# The mean nearest-neighbour distance and longitudinal speed of sound of crystals of space group Cm

For 13 crystals of space group Cm, the following table gives the mean nearest-neighbour distance and longitudinal speed of sound as calculated with MACE-MPA-0 in MACE. Not every crystal here is known to exist outside of calculations, and this kind of calculation cannot settle whether it can be made.

| crystal | mean nearest-neighbour distance (Å) | longitudinal speed of sound (km/s) |
|---|---|---|
| ZrSi4Ge2SnO16 | 1.85 | 8.9 |
| YSc4AlN6 | 2.18 | 8.6 |
| MgCo5O6 | 1.99 | 6.9 |
| Co2NiRuSi8 | 2.33 | 6.6 |
| Zr3Hf3N4O6 | 2.09 | 6.3 |
| Al8In2As5P5 | 2.42 | 6.1 |
| Al3Ga2As3P2 | 2.41 | 6.0 |
| MgCd2CoO4 | 2.06 | 5.0 |
| CaMg5Se6 | 2.61 | 4.6 |
| AlGaIn4As6 | 2.59 | 4.2 |
| Al2GaIn3Sb4As2 | 2.63 | 4.0 |
| GaIn5As6 | 2.61 | 3.9 |
| Ni3Au2Sb2 | 2.59 | 3.5 |

In most cases, a crystal with a higher longitudinal speed of sound has a smaller mean nearest-neighbour distance. An exception is Co2NiRuSi8: its longitudinal speed of sound of 6.6 km/s is higher than that of MgCd2CoO4 (5.0 km/s), while its mean nearest-neighbour distance of 2.33 Å is larger than that of MgCd2CoO4 (2.06 Å). The mean nearest-neighbour distance is largest for Al2GaIn3Sb4As2, at 2.63 Å, and smallest for ZrSi4Ge2SnO16, at 1.85 Å.